# Computed density and shear modulus for crystals of space group P4/mmm

For each of 11 crystals of space group P4/mmm, the table shows the density and shear modulus. These are calculated values (PBEsol, VASP 6.6.1).

\begin{tabular}{lrr}
\hline
crystal & density (g/cm³) & shear modulus (GPa) \\
\hline
TaNbCo6 & 11.30 & 146.5 \\
TaCoRu2 & 13.64 & 138.1 \\
Al2NiOs & 9.92 & 120.8 \\
Zr2PN & 6.28 & 105.0 \\
CoSiGe & 6.54 & 59.9 \\
HfAlPd2 & 11.13 & 41.0 \\
Rb2Sn2O5 & 5.56 & 37.0 \\
Sn4Te3Se & 6.49 & 29.8 \\
ZnSnTe2 & 6.75 & 21.4 \\
BaSrTe2 & 5.08 & 19.4 \\
CsScBr2Cl & 4.25 & 18.7 \\
\hline
\end{tabular}

Ordering the crystals by rising density puts them roughly in order of rising shear modulus too. ZnSnTe2 and Zr2PN go against this. ZnSnTe2 has the higher density (6.75 g/cm³ against 6.28 g/cm³), yet its shear modulus is lower (21.4 GPa against 105.0 GPa). Averaged over the 3 crystals that contain cobalt, the shear modulus is 114.8 GPa. For the others it is 49.1 GPa. Compare TaNbCo6 and HfAlPd2. Their density is nearly equal, 11.30 g/cm³ and 11.13 g/cm³, while their shear modulus clearly differs, 146.5 GPa and 41.0 GPa.